Results for crystals of space group P4/mmm that contain oxygen: band gaps

The table lists band gaps for 9 crystals of space group P4/mmm that contain oxygen, calculated with optB88-vdW in VASP. Before these calculations, the structures were relaxed with r2SCAN. Mean atomic masses are listed for reference. They follow from the formula alone.

| crystal | mean atomic mass (u) | band gap (eV) |
|---|---|---|
| BaSrHf2O6 | 68 | 3.8 |
| BaSrZr2O6 | 50 | 3.3 |
| Sr2HfTiO6 | 50 | 1.8 |
| Ba2HfTiO6 | 60 | 1.8 |
| Ca2HfTiO6 | 40 | 1.7 |
| Sr2ScTaO6 | 50 | 1.4 |
| Ba2ScTaO6 | 60 | 1.1 |
| TaRuPb2O6 | 79 | 0.0 |
| Re3MoO12 | 53 | 0.0 |

Knowing the band gap of a crystal in this table tells little about its mean atomic mass. The 4 crystals that contain strontium have a mean band gap of 2.6 eV. The others average 0.9 eV.